## A table of maximum gap near the Fermi level, change in volume per atom and distance to the site's neighbours for antimony-doped crystals

The table below lists the maximum gap near the Fermi level, change in volume per atom and distance to the site's neighbours of 15 antimony-doped crystals, all calculated with PBE in GPAW 26.7.0.

| crystal | crystal structure | defect | max. gap near the Fermi level (eV) | change in volume (%) | mean distance to neighbours (Å) |
|---|---|---|---|---|---|
| Ge2SnTe3 | Cm | Sb-doped, cell of 24 atoms | 0.36 | −1.017 | 3.16 |
| K2Te | Immm | Sb-doped, +1% biaxial strain in the (110) plane, cell of 24 atoms | 1.15 | 0.058 | 3.62 |
| Pb2SeS | R-3m | Sb-doped, cell of 28 atoms | 0.32 | 0.104 | 3.10 |
| SiGeSnN4 | Cm | Sb-doped, cell of 28 atoms | 0.86 | 0.929 | 2.11 |
| Al3InAs3P | R3m | Sb-doped, cell of 48 atoms | 0.90 | 1.030 | 2.64 |
| Si5Ge | C2/m | Sb-doped, cell of 24 atoms | 0.46 | 1.421 | 2.60 |
| Sr2SeS | P4/mmm | Sb-doped, cell of 32 atoms | 1.73 | 1.679 | 3.20 |
| BAs | zinc blende | Sb-doped, cell of 32 atoms | 1.17 | 1.797 | 2.22 |
| Ga7Te10 | R32 | Sb-doped, cell of 34 atoms | 0.92 | 1.899 | 2.67 |
| Na3PSe4 | P-42_1c | Sb-doped, cell of 32 atoms | 0.99 | 2.147 | 2.51 |
| SiC | wurtzite | Sb-doped, cell of 36 atoms | 2.32 | 2.679 | 2.10 |
| Ge3N4 | P6_3/m | Sb-doped, cell of 28 atoms | 1.19 | 3.374 | 2.04 |
| GeO2 | P4_2/mnm | Sb-doped, −2% biaxial strain in the (001) plane, cell of 24 atoms | 0.77 | 3.563 | 2.00 |
| ZnCdTe2 | R3m | Sb-doped, cell of 28 atoms | 0.98 | 3.789 | 3.04 |
| Si3Ge3N8 | P-6 | Sb-doped, cell of 28 atoms | 1.54 | 4.357 | 2.05 |

Sb-doped GeO2 has the smallest distance to the site's neighbours in the set, 2.00 Å, while that of Sb-doped K2Te is the largest, at 3.62 Å. A larger change in volume per atom generally goes with a smaller distance to the site's neighbours here, although individual crystals may not follow it. Sb-doped ZnCdTe2 and Sb-doped SiGeSnN4 do not fit the pattern. The change in volume per atom of Sb-doped ZnCdTe2, 3.789 %, is larger than that of Sb-doped SiGeSnN4, 0.929 %, but its distance to the site's neighbours is larger: 3.04 Å versus 2.11 Å. A mean distance to the site's neighbours of 3.12 Å for the 4 crystals that contain tellurium stands against 2.42 Å for all the others.